The table lists the band gap, ionisation energy and electron affinity of 12 films with (11-20) faces. I calculated all values with LDA in CP2K.

\begin{tabular}{lrrrrr}
\hline
crystal & crystal structure & film & band gap (eV) & ionisation energy (eV) & electron affinity (eV) \\
\hline
Ge3Sn(11-20) & R3m & 6.3 Å, H-capped & 1.183 & 4.362 & 3.179 \\
SnPbTeS(11-20) & R3m & 8.6 Å & 0.757 & 4.761 & 4.004 \\
CdPbSeS(11-20) & R3m & 6.0 Å & 1.230 & 5.119 & 3.889 \\
AlGaSbP(11-20) & R3m & 8.2 Å & 0.890 & 5.152 & 4.263 \\
HgZnTe2(11-20) & R3m & 6.7 Å & 1.229 & 5.182 & 3.953 \\
AlInAs2(11-20) & P3m1 & 10.4 Å & 1.199 & 5.242 & 4.043 \\
MgSnN2(11-20) & R3m & 6.8 Å & 0.394 & 5.349 & 4.955 \\
SiGe(11-20) & wurtzite & 3.9 Å, H-capped & 3.139 & 5.409 & 2.269 \\
Ga2AsP(11-20) & P3m1 & 3.9 Å & 1.790 & 5.743 & 3.952 \\
CsICl2(11-20) & R-3m & 9.0 Å & 1.789 & 5.817 & 4.029 \\
Cd2TeSe(11-20) & P3m1 & 4.5 Å & 2.277 & 5.829 & 3.551 \\
CdZnS2(11-20) & R3m & 5.9 Å & 2.120 & 6.179 & 4.059 \\
\hline
\end{tabular}

The ionisation energy and the band gap tend to move together in this set: crystals with a higher ionisation energy usually have a larger band gap. The tendency does not hold for MgSnN2(11-20) and CdPbSeS(11-20). With 5.349 eV against 5.119 eV, MgSnN2(11-20) has the higher ionisation energy, but its band gap, 0.394 eV, is smaller than that of CdPbSeS(11-20), 1.230 eV. The same kind of exception appears when I compare CsICl2(11-20) with SiGe(11-20). The ionisation energy of CsICl2(11-20) is 5.817 eV and that of SiGe(11-20) is 5.409 eV, so CsICl2(11-20) has the higher ionisation energy. Even so, the band gap of CsICl2(11-20) (1.789 eV) is smaller than that of SiGe(11-20) (3.139 eV). I split the table into the 3 crystals that contain tin and the others. The mean band gap is 0.778 eV in the first group and 1.740 eV in the second.